# Crystals of space group Cmmm that contain hydrogen: lattice parameter b, formation energy, density and lattice parameter a

The table lists lattice parameter b, formation energy, density and lattice parameter a for 6 crystals of space group Cmmm that contain hydrogen, calculated with PET-OMat-S in UPET 0.3.1.

```
crystal   b (Å)  formation energy (eV/atom)  density (g/cm³)  a (Å)
ZrCoH2   7.4379                     -0.3088             7.17   6.41
ZrNiH2   7.5783                     -0.3355             7.05   6.45
ZrFeH2   7.2582                     -0.2385             6.90   6.50
Zn2NiH4  6.3915                      0.1424             5.59   5.58
Mg2NiH4  6.4032                     -0.1682             2.84   6.23
Ca2NiH4  7.1343                     -0.4120             2.70   6.99
```

Of all entries, Ca2NiH4 has the largest lattice parameter a, 6.99 Å, and Zn2NiH4 the smallest lattice parameter a, 5.58 Å. Crystals with a higher formation energy tend to have a smaller lattice parameter a. An exception is ZrFeH2: its formation energy is higher than that of ZrCoH2 (-0.2385 eV/atom against -0.3088 eV/atom), but its lattice parameter a is larger (6.50 Å against 6.41 Å).